Mean nearest-neighbour distance and minimum direct gap of crystals of two elements, computed values

Listed here are 8 crystals of two elements together with their mean nearest-neighbour distance and minimum direct gap, which were computed with r2SCAN50 using VASP.

| crystal | mean nearest-neighbour distance (Å) | minimum direct gap (eV) |
|---|---|---|
| Si3Ge (R3m) | 2.345 | 4.1 |
| Si3Sn (R3m) | 2.394 | 3.2 |
| BeTe (zinc blende) | 2.427 | 6.8 |
| InAs (zinc blende) | 2.605 | 2.9 |
| ZnTe (zinc blende) | 2.636 | 4.8 |
| HgTe (zinc blende) | 2.800 | 2.2 |
| CdTe (zinc blende) | 2.814 | 3.9 |
| CaTe (zinc blende) | 3.068 | 6.0 |

At one end of the range stands CaTe, whose mean nearest-neighbour distance of 3.068 Å is the largest in the table, and at the other end Si3Ge, with 2.345 Å. Within this set, knowing the minimum direct gap of a crystal says little about its mean nearest-neighbour distance. The series ZnTe 2.636 Å, CdTe 2.814 Å, HgTe 2.800 Å shows no steady trend in the mean nearest-neighbour distance down the group.